Results for crystals that contain oxygen: refractive index at 193 nm and reflectance at 589 nm

Each row is one of 8 crystals that contain oxygen. The columns hold the refractive index at 193 nm and reflectance at 589 nm. We calculated them in VASP with TPSS. We did not relax the structures with the same method. That step was done with r2SCAN.

| crystal | structure | refractive index at 193 nm | reflectance at 589 nm (%) |
|---|---|---|---|
| GeO2 | Pbca | 2.3 | 12.47 |
| In2O3 | R-3c | 2.1 | 16.61 |
| Ta2ZnO6 | P4_2/mnm | 1.6 | 18.47 |
| VInO3 | R3c | 2.1 | 19.08 |
| TiO2 | Pbca | 2.3 | 24.35 |
| WO2 | Pbca | 1.7 | 30.26 |
| NbO2 | Pbca | 1.7 | 36.84 |
| RuO2 | rutile | 2.2 | 47.62 |

There is no clear link between the reflectance at 589 nm and the refractive index at 193 nm here.